## Calculated maximum shift of a host atom and density of states near the Fermi level for point defects in crystals that contain rhenium

This table contains 12 point defects in crystals that contain rhenium with their maximum shift of a host atom and density of states near the Fermi level, calculated with PBEsol in VASP 6.6.1.

| crystal | crystal structure | defect | max. shift of a host atom (Å) | DOS within 0.4 eV of the Fermi level (states/eV per atom) |
|---|---|---|---|---|
| Re3MoO12 | P4/mmm | O vacancy (site 5 of 5), cell of 31 atoms | 0.100 | 0.259 |
| Re | hcp | Re vacancy, cell of 35 atoms | 0.037 | 0.890 |
| ReB2 | P6_3/mmc | Re vacancy, cell of 23 atoms | 0.032 | 0.360 |
| Re2C | P6_3/mmc | C-on-Re antisite, cell of 24 atoms | 0.085 | 0.359 |
| AlRe2B2 | Cmmm | B vacancy, cell of 24 atoms | 0.110 | 0.302 |
| Re2N | P6_3/mmc | B interstitial, cell of 25 atoms | 0.155 | 0.393 |
| ScTaZnRe | F-43m | Zn-on-Sc antisite, cell of 32 atoms | 0.112 | 0.589 |
| Ti5Re24 | I-43m | Ti vacancy (next to 12 Re and 4 Ti), cell of 28 atoms | 0.111 | 0.742 |
| RuReB4 | P-6m2 | B vacancy (site 2 of 2), cell of 23 atoms | 0.049 | 0.268 |
| ReMoTe2S2 | Imm2 | S-on-Re antisite, cell of 24 atoms | 0.261 | 0.406 |
| VReB4 | P-6m2 | B vacancy (site 1 of 2), cell of 23 atoms | 0.265 | 0.354 |
| NbReSi | P-62m | Re vacancy, cell of 26 atoms | 0.373 | 0.486 |

Density of states near the Fermi level: maximum 0.890 states/eV per atom for the Re vacancy in Re, minimum 0.259 states/eV per atom for the O vacancy in Re3MoO12. No clear dependence of density of states near the Fermi level on maximum shift of a host atom is apparent in these data. Maximum shift of a host atom is almost equal for the B vacancy in AlRe2B2 (0.110 Å) and the Zn-on-Sc antisite in ScTaZnRe (0.112 Å), whereas density of states near the Fermi level is 0.302 states/eV per atom and 0.589 states/eV per atom respectively.